**Crystals of space group R-3m: Fermi velocities**

The table below holds 11 crystals of space group R-3m. Its columns give the Fermi velocities. The values come from calculations with PBEsol in GPAW 26.7.0. The atomic positions and cells had already been relaxed with PBE. The mean atomic mass follows from the formula, not from the calculations.

| crystal | mean atomic mass (u) | mean Fermi velocity (×10⁵ m/s) |
|---|---|---|
| SnBi | 163.8 | 11.469 |
| TaNb | 136.9 | 4.673 |
| HgAsSe2 | 108.4 | 7.051 |
| Cd2AsI | 106.7 | 5.828 |
| HgSbS2 | 96.6 | 6.210 |
| Cd2AsCl | 83.8 | 5.678 |
| NbCu | 78.2 | 5.194 |
| Co2SO | 41.5 | 1.063 |
| KTiS2 | 37.8 | 2.093 |
| VMnN2 | 33.5 | 3.552 |
| LiNiO2 | 24.4 | 1.595 |

Of all crystals in the table, SnBi has the highest Fermi velocity, at 11.469 ×10⁵ m/s. The lowest Fermi velocity belongs to Co2SO, at 1.063 ×10⁵ m/s. Crystals with a higher mean atomic mass mostly have a higher Fermi velocity as well. This is a tendency, not a strict rule. TaNb and HgSbS2 do not fit the tendency. TaNb has a higher mean atomic mass (136.9 u, against 96.6 u for HgSbS2). Its Fermi velocity is lower all the same (4.673 ×10⁵ m/s, against 6.210 ×10⁵ m/s).